Here we have 6 films with (100) faces, and for each one the surface energy, net spin moment per atom and density of states near the Fermi level were calculated with PBEsol, using Quantum ESPRESSO.

| crystal | crystal structure | film | surface energy (J/m²) | net moment per atom (μB) | DOS within 0.2 eV of the Fermi level (states/eV per atom) |
|---|---|---|---|---|---|
| MnCuAs(100) | P4/nmm | 7.1 Å | 1.13 | 1.038 | 0.6 |
| CaMnSi(100) | P4/nmm | 7.8 Å | 1.30 | 0.673 | 0.6 |
| LaCoCuGe2(100) | I-4m2 | 6.2 Å | 1.46 | 0.000 | 0.7 |
| MgMnGe(100) | P4/nmm | 7.7 Å | 1.50 | 0.770 | 0.7 |
| VRh2Sn(100) | I4/mmm | 6.0 Å | 2.13 | 0.371 | 1.1 |
| CrFe4(100) | C2/m | 17.2 Å | 3.00 | 1.692 | 0.9 |

If you run down the column, CrFe4(100) has the highest surface energy at 3.00 J/m², and MnCuAs(100) has the lowest at 1.13 J/m². Looking across the table, a higher density of states near the Fermi level tends to come with a higher surface energy. Compare VRh2Sn(100) with CrFe4(100). The density of states near the Fermi level is higher for VRh2Sn(100) (1.1 states/eV per atom against 0.9 states/eV per atom), but the surface energy of VRh2Sn(100) is lower (2.13 J/m² against 3.00 J/m²). The mean surface energy is 1.31 J/m² for the 3 crystals that contain manganese and 2.20 J/m² for all the rest.